### Point defects in crystals that contain tin: calculated change in volume per atom and distance to the site's neighbours

The table below lists the change in volume per atom and distance to the site's neighbours of 12 point defects in crystals that contain tin, calculated with rSCAN in VASP 6.6.1.

\begin{tabular}{lrrrr}
\hline
crystal & crystal structure & defect & change in volume (\%) & mean distance to neighbours (Å) \\
\hline
K2SnAs2S6 & P-3 & 16.7\% Cl & 7.4 & 2.8916 \\
Ge4Sn & I-4m2 & 12.5\% Sb & 7.3 & 2.7719 \\
Cd6SnSb & P4/mmm & 16.7\% Pb & 4.0 & 3.2777 \\
GeSnPb2 & R3m & 25\% Sb & 3.4 & 2.9946 \\
ZnSnAsP & Pmm2 & Cd-doped, cell of 32 atoms & 1.5 & 2.5749 \\
Si4Ge3Sn3 & Imm2 & 25\% Ga & 1.2 & 2.5720 \\
SiGe6Sn5 & P3m1 & 6.67\% Sb & 0.8 & 2.7433 \\
Ir5Sn7 & I4mm & 14.3\% Sb & 0.6 & 2.9919 \\
Si2Ge3Sn5 & Cm & 16.7\% Al & 0.2 & 2.5787 \\
LaSn3 & Cu3Au type & Sb-doped, cell of 32 atoms & 0.1 & 3.4039 \\
Si4Ge5Sn3 & P3m1 & 11.1\% Al & -1.5 & 2.4520 \\
AuSn & NiAs type & 25\% Pd & -4.0 & 2.7752 \\
\hline
\end{tabular}

Of the crystals listed, K2SnAs2S6 with 16.7% Cl has the largest change in volume per atom (7.4 %) and AuSn with 25% Pd the smallest (−4.0 %). Sorting by distance to the site's neighbours does not bring the change in volume per atom into any recognisable order. A near-identical distance to the site's neighbours, 2.7719 Å for Ge4Sn with 12.5% Sb and 2.7433 Å for SiGe6Sn5 with 6.67% Sb, does not bring a similar change in volume per atom. The values are 7.3 % and 0.8 %.